**Titanium-doped crystals that contain carbon: distance to the site's neighbours, density of states near the Fermi level and change in volume per atom**

Calculations with HSE06, performed in the unnamed code, provide the distance to the site's neighbours, density of states near the Fermi level and change in volume per atom of the 6 titanium-doped crystals that contain carbon gathered in the following table.

| crystal | crystal structure | defect | mean distance to neighbours (Å) | DOS within 0.4 eV of the Fermi level (states/eV per atom) | change in volume (%) |
|---|---|---|---|---|---|
| Sc2C | CdI2 type | Ti-doped, cell of 27 atoms | 2.07 | 0.6 | -1.8 |
| W2C | P-31m | Ti-doped, cell of 27 atoms | 2.10 | 0.4 | -0.1 |
| Nb2GaC | P6_3/mmc | Ti-doped, cell of 32 atoms | 2.11 | 0.3 | -0.5 |
| Zr5Ga2C3 | R-3m | Ti-doped, cell of 30 atoms | 2.32 | 0.2 | -1.3 |
| TaC | rock salt | Ti-doped, cell of 54 atoms | 2.22 | 0.2 | -0.3 |
| Zr5C3N2 | R-3m | Ti-doped, cell of 30 atoms | 2.25 | 0.2 | -1.3 |

The density of states near the Fermi level and the distance to the site's neighbours broadly move in opposite directions: where the density of states near the Fermi level is higher, the distance to the site's neighbours is usually smaller.